# Band gap and formation energy of crystals that contain yttrium

We begin with a table of 9 crystals that contain yttrium and their band gap and formation energy. The values come from calculations with LDA, carried out in VASP 6.6.1. We should keep in mind that the mean atomic mass is taken from the formula. It is not a calculated result.

| crystal | mean atomic mass (u) | band gap (eV) | formation energy (eV/atom) |
|---|---|---|---|
| YInAg4 (F-43m) | 105.9 | 0.000 | -0.2876 |
| YVAs4 (Pmn2_1) | 73.3 | 0.000 | -0.6030 |
| YInN2 (I4_1/amd) | 57.9 | 1.411 | -1.0544 |
| YTaO4 (P2/c) | 55.6 | 3.997 | -3.6836 |
| LaYO3 (P3m1) | 55.2 | 3.979 | -3.8576 |
| LaYO3 (P2_1/m) | 55.2 | 3.901 | -3.8744 |
| Y3Ga2In3N8 (Cm) | 53.9 | 1.069 | -0.8275 |
| YInF6 (P4/mmm) | 39.7 | 4.515 | -3.4745 |
| Y2MnNiO6 (P-3m1) | 38.7 | 0.000 | -2.7150 |

Of all the crystals listed, YInAg4 has the highest formation energy, at -0.2876 eV/atom. The lowest formation energy belongs to LaYO3 (P2_1/m), at -3.8744 eV/atom. There is a tendency in the table for the band gap to be smaller where the formation energy is higher.

We should not read too much into this tendency. For YInF6 the formation energy is -3.4745 eV/atom and for LaYO3 (P2_1/m) it is -3.8744 eV/atom, so YInF6 has the higher formation energy. Its band gap, however, is larger, at 4.515 eV against 3.901 eV. If we take the 4 crystals that contain oxygen, their mean formation energy is -3.5327 eV/atom. For the remaining crystals it is -1.2494 eV/atom.